Change in volume per atom and density of states near the Fermi level of point defects in crystals that contain platinum

This table holds change in volume per atom and density of states near the Fermi level for 7 point defects in crystals that contain platinum, all calculated in VASP 6.6.1 at the PBEsol level.

| crystal | crystal structure | defect | change in volume (%) | DOS within 0.4 eV of the Fermi level (states/eV per atom) |
|---|---|---|---|---|
| LiSc2Pt | Heusler | Ti-doped, cell of 32 atoms | -0.91 | 0.7 |
| ZrTi2PtSi4 | Pm | Al-doped, cell of 32 atoms | 0.56 | 0.6 |
| PtAs | NiAs type | 25% Ge | -1.02 | 0.4 |
| NiPt3Si4 | Pm | 25% As | 3.92 | 0.3 |
| NiPtSi2 | P4mm | 12.5% Au | 0.84 | 0.3 |
| Pt2SiGe | Pm | 12.5% Al | 0.12 | 0.3 |
| LuPtBi | half-Heusler | 12.5% Ni | -1.37 | 0.1 |

NiPt3Si4 with 25% As has the largest change in volume per atom, 3.92 %. LuPtBi with 12.5% Ni has the smallest, -1.37 %. Within these crystals, change in volume per atom says little about density of states near the Fermi level.